# Results for point defects in crystals that contain zirconium, change in volume per atom and maximum gap near the Fermi level

The table lists 15 point defects in crystals that contain zirconium. For each, the change in volume per atom and maximum gap near the Fermi level come from PBEsol calculations run in VASP 6.6.1.

| crystal | crystal structure | defect | change in volume (%) | max. gap near the Fermi level (eV) |
|---|---|---|---|---|
| Zr3HfS8 | Pm | Ta-doped, cell of 24 atoms | −1.9 | 0.74 |
| ZrHfSi2O8 | I-4m2 | B-doped, cell of 36 atoms | −1.6 | 4.48 |
| ZrHfTi2O8 | Imm2 | 25% Al | −1.0 | 2.21 |
| Cs2ZrI6 | Fm-3m | 25% Ba | −0.9 | 1.86 |
| ZrHf3O8 | Amm2 | Ta-doped, cell of 24 atoms | −0.5 | 3.81 |
| Ba3ZrSn2O9 | P4/mmm | K-doped, cell of 30 atoms | −0.2 | 1.46 |
| ZrSiC2 | P6_3mc | 12.5% Sc, +1% biaxial strain in the (0001) plane | −0.1 | 0.91 |
| ZrTi2Pb3O9 | Pmm2 | 11.1% N | 0.3 | 1.51 |
| ZrO2 | P4_2/nmc | 25% Ag | 0.7 | 2.19 |
| Zr3HfO8 | P-42m | 8.33% Y | 0.9 | 4.08 |
| ZrHfO4 | Pc | 12.5% N | 1.0 | 2.95 |
| Zr3Ge3N8 | R3 | Sc-doped, cell of 28 atoms | 1.3 | 1.80 |
| ZrTiPb2O6 | I4mm | 16.7% N | 1.6 | 1.63 |
| Li2ZrTeO6 | R3 | Mg-doped, cell of 40 atoms | 1.7 | 2.22 |
| ZrTiO4 | P2/c | Bi-doped, cell of 24 atoms | 3.9 | 2.11 |

The maximum gap near the Fermi level ranges from 0.74 eV for Ta-doped Zr3HfS8 to 4.48 eV for B-doped ZrHfSi2O8. In this table the change in volume per atom and the maximum gap near the Fermi level show no clear relation. The mean maximum gap near the Fermi level is 3.04 eV for the 6 crystals that contain hafnium and 1.74 eV for the remainder.